Gap between filled and empty levels and outward shift of the neighbours in point defects in crystals that contain lutetium, computed values

Calculated values only: gap between filled and empty levels and outward shift of the neighbours of 9 point defects in crystals that contain lutetium, obtained with VASP at the r2SCAN level.

```
crystal     crystal structure                                                     defect  gap between filled and empty levels (eV)  mean outward shift of neighbours (Å)
LuScAlInO6                 R3                        In-on-Al antisite, cell of 40 atoms                                     4.049                                 0.175
RbLuO2                   R-3m                                O vacancy, cell of 27 atoms                                     0.763                                 0.051
LuYCl6                    P-6  Cl vacancy (next to 8 Cl, 2 Lu and 1 Y), cell of 23 atoms                                     0.660                                -0.018
Lu2TaNbO8                  P2          Nb-on-Lu antisite (site 2 of 2), cell of 24 atoms                                     0.297                                -0.029
LuNbO4                   P2/c                               Nb vacancy, cell of 23 atoms                                     0.092                                 0.178
Lu2CdS4                spinel                               Cd vacancy, cell of 27 atoms                                     0.000                                 0.038
LuNiSb           half-Heusler                        Sb-on-Ni antisite, cell of 24 atoms                                     0.000                                 0.239
LuScNi2Sb2                R3m                               Lu vacancy, cell of 23 atoms                                     0.000                                -0.018
LuNiBi           half-Heusler                               Bi vacancy, cell of 23 atoms                                     0.000                                 0.111
```

Within this set, the gap between filled and empty levels cannot be read off from the outward shift of the neighbours.